This table collects calculated shear modulus, minimum optical phonon frequency and mean nearest-neighbour distance for 11 crystals of three elements, obtained with SevenNet-0 as implemented in SevenNet.

```
crystal           shear modulus (GPa)  min. optical phonon at Γ (cm⁻¹)  mean nearest-neighbour distance (Å)
Sc6GaN7 (C2/m)                  108.4                              110                                2.213
YSc4N5 (Immm)                   103.7                              141                                2.252
ZnSiN2 (R3m)                     77.2                              164                                1.797
Al3InO6 (C2/m)                   74.1                              116                                1.845
NbSiC2 (P6_3mc)                  67.3                               70                                1.934
TiIr3O8 (Cmmm)                   66.8                              109                                1.977
CaRuO3 (Cmcm)                    54.4                               94                                2.090
ZrTaSi4 (Pmma)                   52.0                               39                                2.565
Zn2CuO3 (P6_3mc)                 28.3                               40                                1.987
Si3SnO8 (C2)                     24.6                               67                                1.655
Mg3CdN (Pm-3m)                   21.8                               97                                2.389
```

Crystals with a higher shear modulus mostly have a higher minimum optical phonon frequency as well. One case against the tendency: ZrTaSi4, with a higher shear modulus than Mg3CdN (52.0 GPa against 21.8 GPa), has a minimum optical phonon frequency of 39 cm⁻¹, which is lower than the 97 cm⁻¹ of Mg3CdN.

Averaged over the 4 crystals that contain nitrogen, the minimum optical phonon frequency is 128 cm⁻¹, compared with 76 cm⁻¹ for the rest. At 164 cm⁻¹, the minimum optical phonon frequency of ZnSiN2 is the highest in the table, while ZrTaSi4 has the lowest, 39 cm⁻¹.